Point defects in crystals that contain arsenic: change in volume per atom and distance to the site's neighbours

Listed below are 11 point defects in crystals that contain arsenic together with their change in volume per atom and distance to the site's neighbours, each obtained from an r2SCAN calculation in VASP.

| crystal | crystal structure | defect | change in volume (%) | mean distance to neighbours (Å) |
|---|---|---|---|---|
| B5As2P3 | Imm2 | 6.67% S | 0.0 | 2.0193 |
| Ta2Nb2AsP3 | C2 | 8.33% Si | 0.4 | 2.5973 |
| Al2AsP | Pm | 16.7% S | -0.5 | 2.4530 |
| RbSn2AsBr2 | P-6m2 | Se-doped, cell of 24 atoms | -0.7 | 3.2712 |
| ZnAlAsSe | R3m | Br-doped, cell of 28 atoms | 1.0 | 2.7400 |
| RbZn4As3 | P4/mmm | 25% Ga | 4.0 | 2.5736 |
| Ca2Y2As2C | P-6m2 | P-doped, cell of 28 atoms | 3.8 | 2.7211 |
| AlGaAsN | P3m1 | 12.5% C | -0.7 | 1.9435 |
| BAs | zinc blende | Hg-doped, cell of 32 atoms | 5.2 | 2.4332 |
| GaIn2As3 | I-4m2 | 25% Cd | -0.6 | 2.6239 |
| Ga5InAs6 | Cm | 20% Fe | -0.8 | 2.4153 |

The change in volume per atom and the distance to the site's neighbours do not appear to be related in any consistent way here. The distance to the site's neighbours ranges from 1.9435 Å for AlGaAsN with 12.5% C up to 3.2712 Å for Se-doped RbSn2AsBr2.